For this table we took 13 films that contain mercury and ran PET-OMat-S calculations in UPET 0.3.1 to get their surface energy and mean nearest-neighbour distance.

<table>
<tr><th>crystal</th><th>crystal structure</th><th>film</th><th>surface energy (J/m²)</th><th>mean nearest-neighbour distance (Å)</th></tr>
<tr><td>Zn3CdHgS5(11-20)</td><td>R3m</td><td>5.9 Å</td><td>0.30</td><td>2.344</td></tr>
<tr><td>CdHgSeS(11-20)</td><td>R3m</td><td>4.2 Å</td><td>0.16</td><td>2.526</td></tr>
<tr><td>MgHgS2(110)</td><td>P4/mmm</td><td>8.0 Å</td><td>0.24</td><td>2.646</td></tr>
<tr><td>MgZnHgTe3(11-20)</td><td>P3m1</td><td>4.5 Å</td><td>0.16</td><td>2.682</td></tr>
<tr><td>MgZn2Hg2Te5(100)</td><td>I-4m2</td><td>6.7 Å</td><td>0.20</td><td>2.721</td></tr>
<tr><td>Hg2SeS(11-20)</td><td>P3m1</td><td>6.5 Å</td><td>0.12</td><td>2.534</td></tr>
<tr><td>Hg2TeSe(11-20)</td><td>P3m1</td><td>4.6 Å</td><td>0.05</td><td>2.660</td></tr>
<tr><td>Zn2HgTe3(11-20)</td><td>P3m1</td><td>4.4 Å</td><td>0.13</td><td>2.637</td></tr>
<tr><td>CdHg4S5(100)</td><td>Imm2</td><td>6.2 Å</td><td>0.23</td><td>2.525</td></tr>
<tr><td>HgTe(110)</td><td>zinc blende</td><td>4.7 Å</td><td>0.07</td><td>2.790</td></tr>
<tr><td>CdHgS2(11-20)</td><td>R3m</td><td>4.2 Å</td><td>0.20</td><td>2.484</td></tr>
<tr><td>Hg5Te3Se2(100)</td><td>Imm2</td><td>4.6 Å</td><td>0.07</td><td>2.689</td></tr>
<tr><td>Zn3Hg2S5(11-20)</td><td>R3m</td><td>5.9 Å</td><td>0.25</td><td>2.355</td></tr>
</table>

HgTe(110) stood out with the largest mean nearest-neighbour distance of the set, 2.790 Å, and Zn3CdHgS5(11-20) with the smallest mean nearest-neighbour distance, 2.344 Å. Crystals whose surface energy was higher usually had a mean nearest-neighbour distance that was smaller, with some exceptions. One exception was MgZn2Hg2Te5(100) against Hg2SeS(11-20). MgZn2Hg2Te5(100) had the higher surface energy (0.20 J/m² against 0.12 J/m²), yet its mean nearest-neighbour distance was larger, 2.721 Å against 2.534 Å.